### Calculated mean nearest-neighbour distance and formation energy for crystals that contain lead

We take 16 crystals that contain lead and compare their mean nearest-neighbour distance and formation energy, calculated with PET-OMAD-S using UPET.

| crystal | mean nearest-neighbour distance (Å) | formation energy (eV/atom) |
|---|---|---|
| Mg2HgPbSe4 (P3m1) | 2.6333 | -0.70 |
| Sr3CaPb12 (Im-3m) | 3.4496 | -0.39 |
| ZnPbAsP (P3m1) | 2.4874 | 0.07 |
| ZrPbBiN (P3m1) | 2.4489 | -0.57 |
| Cs2CdPbCl6 (Fm-3m) | 2.8631 | -1.54 |
| Cs2Pb2Br3Cl3 (P-4m2) | 3.0864 | -1.46 |
| CsKPb2Br6 (P4/mmm) | 3.1672 | -1.34 |
| Y6GaPbBC (P4mm) | 2.6246 | -0.48 |
| LiAlPbAs2 (Pmmm) | 2.6336 | -0.02 |
| Ge9Sn4Pb3 (P3m1) | 2.6172 | 0.17 |
| HgPbSe2 (P-4m2) | 2.7382 | -0.22 |
| Mo6SnPb (Pm-3) | 2.5920 | 0.22 |
| SiGe2Pb (I-42d) | 2.4905 | 0.17 |
| ZnPb2H6 (I4/mmm) | 2.0411 | 0.34 |
| SiGeSnPb (Pm) | 2.5627 | 0.24 |
| Rb2PbCl6 (Fm-3m) | 2.7766 | -1.34 |

The highest formation energy belongs to ZnPb2H6, at 0.34 eV/atom, and the lowest formation energy to Cs2CdPbCl6, at -1.54 eV/atom. On the whole, the crystals with a higher formation energy are the ones with a smaller mean nearest-neighbour distance. Take Ge9Sn4Pb3 and ZrPbBiN: the formation energy is higher for Ge9Sn4Pb3 (0.17 eV/atom against -0.57 eV/atom), but the mean nearest-neighbour distance is larger (2.6172 Å against 2.4489 Å). The 3 crystals that contain chlorine have a mean formation energy of -1.45 eV/atom. For the others it is -0.19 eV/atom. These results do not settle whether every crystal here can be made. Some of them are only known on paper.